**Crystals of space group Amm2 and their calculated maximum zone-centre phonon frequency without LO shift and density**

The following table gives calculated values of maximum zone-centre phonon frequency without LO shift and density for 12 crystals of space group Amm2. The calculations were carried out in UPET at the PET-OMAD-S level. Unlike the other columns, the mean atomic mass was not calculated but derived from the formula of each crystal.

```
crystal,mean atomic mass (u),"max. phonon at Γ, no LO shift (cm⁻¹)",density (g/cm³)
Ga4Sb3As,89.89,229.3,5.5
CuPS2,39.66,309.2,4.3
Hf3Zn4W3,134.85,315.7,13.9
ZnAl4Ag2Pd,61.93,342.9,6.6
NaNbS3,42.42,429.2,3.2
In4SiPbP4,81.85,464.6,5.9
GePb4C3,117.18,476.4,9.1
ZrV3CN3,37.26,749.1,6.6
YTaPb2O6,78.03,766.9,8.5
Mg3B5C,15.44,911.0,2.8
Ga2B2PN3,29.26,911.1,4.8
LiB2C4,10.94,1250.8,1.9
```

Of all the crystals listed, LiB2C4 shows the highest maximum zone-centre phonon frequency without LO shift (1250.8 cm⁻¹) and Ga4Sb3As the lowest (229.3 cm⁻¹). The mean atomic mass and the maximum zone-centre phonon frequency without LO shift broadly move in opposite directions, so that crystals whose mean atomic mass is higher usually have a lower maximum zone-centre phonon frequency without LO shift. An exception to the trend appears when GePb4C3 is compared with CuPS2. The mean atomic mass of GePb4C3, 117.18 u, is higher than that of CuPS2, 39.66 u, and still its maximum zone-centre phonon frequency without LO shift is higher, 476.4 cm⁻¹ against 309.2 cm⁻¹. The 3 crystals that contain boron have a mean maximum zone-centre phonon frequency without LO shift of 1024.3 cm⁻¹, while the remaining crystals average 453.7 cm⁻¹.